# Calculated change in volume per atom and distance to the site's neighbours of point defects in crystals that contain titanium

Using PBE calculations run in Quantum ESPRESSO 7.5, the change in volume per atom and distance to the site's neighbours were determined for 17 point defects in crystals that contain titanium. The results are shown below.

```
crystal     crystal structure                                                              defect  change in volume (%)  mean distance to neighbours (Å)
Zr2Ti3N5                 C2/m                                          Pb-doped, cell of 30 atoms                  4.80                             2.42
PbTiO3                   P4mm                                          Bi-doped, cell of 30 atoms                  5.95                             2.11
Ba2SrTi3O9                 Pm                                                             11.1% N                  3.82                             2.02
BaTiO3                    R3m  Rb-doped, −1% biaxial strain in the (0001) plane, cell of 35 atoms                 -0.07                             2.90
TiAl6W                 P4/mmm                                          Sc-doped, cell of 32 atoms                  1.29                             2.84
Zr3TiN4                 Pm-3m                                          Hf-doped, cell of 32 atoms                  1.00                             2.27
Sr2ZrTiO6                I4/m                                          Ni-doped, cell of 40 atoms                 -1.32                             1.93
TiZnNiCu                 P4mm                                                              25% Fe                 -0.77                             2.74
Ti2CuS4                spinel                                                            12.5% Cl                  1.45                             2.58
ZrTiO4                 Pmc2_1                                          Cl-doped, cell of 24 atoms                 -0.68                             2.58
TiNb2CN2                 I4mm                                                               25% O                  0.67                             2.26
Ti2NiPtSi4                 Pm                                                              25% Bi                 12.59                             2.94
TiFe                CsCl type                                                              25% Co                  0.65                             2.56
Sr3Ti2NbO9             P4/mmm                                          La-doped, cell of 30 atoms                  0.10                             2.78
TiAl                     Pmmm                                                            16.7% Zn                 -1.18                             2.87
TiPtSi           half-Heusler                                          Cu-doped, cell of 24 atoms                 -1.13                             2.50
TiGaCu6                P4/mmm                                          Li-doped, cell of 32 atoms                 -0.55                             2.61
```

Neither a rising nor a falling tendency of the distance to the site's neighbours with the change in volume per atom can be made out in these data. Of the crystals listed, Ti2NiPtSi4 with 25% Bi has the largest distance to the site's neighbours (2.94 Å), while the smallest distance to the site's neighbours belongs to Ni-doped Sr2ZrTiO6 (1.93 Å).